Calculated density, elastic constant C33 and Grüneisen parameter for crystals that contain selenium

This table reports the density, elastic constant C33 and Grüneisen parameter of 8 crystals that contain selenium, calculated with PET-OMAD-S using UPET 0.3.1.

```
crystal    structure  density (g/cm³)  C33 (GPa)  Grüneisen parameter at 300 K
Sc2CdSe4         I-4            4.269       30.1                         -0.23
In2CdSe4         I-4            5.532       44.9                          0.63
Ga2HgSe4         I-4            6.152       53.3                          0.67
LuTlSe2         R-3m            8.339       65.5                          1.01
Cd2SeS          P3m1            5.281       87.5                          0.51
CdPbSe2         R-3m            7.872       88.6                          2.26
MgPb2SeS2      P-3m1            6.806      100.9                          2.16
Al2Se3          R-3c            4.743      138.4                          1.34
```

There is a general tendency for the Grüneisen parameter to be larger where the elastic constant C33 is higher. One deviation concerns Cd2SeS and Ga2HgSe4, where the elastic constant C33 is higher for Cd2SeS (87.5 GPa, compared with 53.3 GPa for Ga2HgSe4) but the Grüneisen parameter of Cd2SeS (0.51) is smaller than that of Ga2HgSe4 (0.67). Another exception concerns Al2Se3 and CdPbSe2: Al2Se3 has the higher elastic constant C33 of the two (138.4 GPa versus 88.6 GPa), yet its Grüneisen parameter (1.34) is smaller than that of CdPbSe2 (2.26). Despite nearly equal elastic constant C33 (87.5 GPa for Cd2SeS, 88.6 GPa for CdPbSe2), these two crystals differ clearly in Grüneisen parameter (0.51 and 2.26). Across the table, the elastic constant C33 ranges from 30.1 GPa for Sc2CdSe4 to 138.4 GPa for Al2Se3.